### Crystals that contain titanium, maximum zone-centre phonon frequency without LO shift, Fermi velocity and minimum optical phonon frequency

Calculated values of the maximum zone-centre phonon frequency without LO shift, Fermi velocity and minimum optical phonon frequency follow for 14 crystals that contain titanium. The method is PBE, and the program is VASP.

| crystal | max. phonon at Γ, no LO shift (cm⁻¹) | mean Fermi velocity (×10⁵ m/s) | min. optical phonon at Γ (cm⁻¹) |
|---|---|---|---|
| TiPdPt2 (P4mm) | 260.1 | 3.97 | 65.25 |
| TiTaGe2 (Amm2) | 301.3 | 5.76 | 91.07 |
| TiAl2Ni (P3m1) | 328.3 | 1.99 | 95.22 |
| Ti3Mo (Fm-3m) | 239.7 | 3.15 | 102.25 |
| TiAgRuW (P4mm) | 249.6 | 3.37 | 108.68 |
| TiTaCo2 (P4/mmm) | 271.4 | 2.67 | 114.29 |
| TiCu (NiAs type) | 309.0 | 1.59 | 122.17 |
| TiAl2Co (Heusler) | 348.8 | 1.98 | 137.97 |
| TiCu2Ag (Heusler) | 230.8 | 3.20 | 141.49 |
| TiNiRuW (P4mm) | 264.2 | 2.73 | 141.65 |
| TiAl2Ag (Heusler) | 278.6 | 2.88 | 146.06 |
| TiZnNi2 (Pmmm) | 278.1 | 3.01 | 151.84 |
| TiCo3 (Cu3Au type) | 282.8 | 2.43 | 176.32 |
| TiH (P4_2/mmc) | 1419.0 | 2.42 | 192.58 |

Crystals with a higher Fermi velocity mostly have a lower maximum zone-centre phonon frequency without LO shift. TiTaGe2 and TiNiRuW run against this tendency. TiTaGe2 has the higher Fermi velocity, 5.76 ×10⁵ m/s against 2.73 ×10⁵ m/s, but its maximum zone-centre phonon frequency without LO shift, 301.3 cm⁻¹, is higher than the 264.2 cm⁻¹ of TiNiRuW. The maximum zone-centre phonon frequency without LO shift ranges from 230.8 cm⁻¹ for TiCu2Ag to 1419.0 cm⁻¹ for TiH. Compare TiCo3 and TiH: Fermi velocity 2.43 ×10⁵ m/s and 2.42 ×10⁵ m/s, maximum zone-centre phonon frequency without LO shift 282.8 cm⁻¹ and 1419.0 cm⁻¹. The first pair is close, the second is not.